## Films that contain zinc: mean nearest-neighbour distance and surface energy

I calculated the mean nearest-neighbour distance and surface energy of 12 films that contain zinc with PET-OMAD-S+D3(BJ), using UPET, and the table lists the results.

```
crystal          crystal structure    film  mean nearest-neighbour distance (Å)  surface energy (J/m²)
Ta2ZnO6(001)                    C2   5.8 Å                                 1.85                  1.634
ZnS(11-20)                wurtzite   7.6 Å                                 2.25                  0.737
ZnCdF4(100)                   Cmmm  13.9 Å                                 2.04                  0.695
MgZnHgS3(11-20)               P3m1   6.0 Å                                 2.34                  0.676
Zn4CdS5(11-20)                 R3m   3.8 Å                                 2.26                  0.617
ZnBeTe2(110)                 I-42d   4.1 Å                                 2.41                  0.601
ZnCdSe2(11-20)                 R3m   6.1 Å                                 2.44                  0.601
ZnCd3Se4(010)                   Cm  10.5 Å                                 2.50                  0.528
Zn3Hg2Te5(100)               I-4m2   6.6 Å                                 2.64                  0.503
ZnTe(11-20)               wurtzite   4.3 Å                                 2.56                  0.502
ZnCd3HgTe5(010)                 Cm   6.8 Å                                 2.69                  0.483
ZnCdHgTe3(100)                Imm2   4.5 Å                                 2.66                  0.420
```

I find the highest surface energy for Ta2ZnO6(001) and the lowest for ZnCdHgTe3(100), at 1.634 J/m² and 0.420 J/m² respectively. A higher surface energy mostly goes with a smaller mean nearest-neighbour distance in this table. The mean nearest-neighbour distance of ZnS(11-20) is larger than that of ZnCdF4(100) (2.25 Å against 2.04 Å), even though ZnS(11-20) has the higher surface energy (0.737 J/m² against 0.695 J/m²). Averaged over the 5 crystals that contain tellurium, the surface energy comes to 0.502 J/m², against 0.784 J/m² for the rest.